Crystals of space group P-3c1 that contain oxygen: computed lattice parameter a, formation energy and maximum atomic spin moment

For 9 crystals of space group P-3c1 that contain oxygen, the lattice parameter a, formation energy and maximum atomic spin moment given here come from PBE+U calculations run in VASP. Mean atomic masses are taken from the formulas, not from the calculations.

| crystal | mean atomic mass (u) | a (Å) | formation energy (eV/atom) | max. spin moment of an atom (μB) |
|---|---|---|---|---|
| CaCr2Ge2O8 | 32.1 | 5.33 | -2.243 | 2.87 |
| Nb2Co2Ni2O9 | 37.7 | 5.19 | -2.103 | 2.69 |
| Nb2Co4O9 | 37.7 | 5.22 | -2.115 | 2.70 |
| Mn2Co2Sb2O9 | 41.0 | 5.36 | -1.784 | 4.59 |
| Mg2Ta2Ni2O9 | 44.8 | 5.19 | -2.747 | 1.79 |
| Mg2Ta2Co2O9 | 44.8 | 5.22 | -2.757 | 2.73 |
| Ta2V2Mn2O9 | 47.8 | 5.36 | -2.710 | 4.59 |
| Fe4W2O9 | 49.0 | 5.20 | -1.606 | 4.23 |
| Ta2Cd2Fe2O9 | 56.2 | 5.52 | -2.328 | 3.76 |

In general, the lattice parameter a is larger where the maximum atomic spin moment is larger. The tendency does not hold for Fe4W2O9 and CaCr2Ge2O8. With a larger maximum atomic spin moment (4.23 μB against 2.87 μB), Fe4W2O9 still has a smaller lattice parameter a (5.20 Å against 5.33 Å).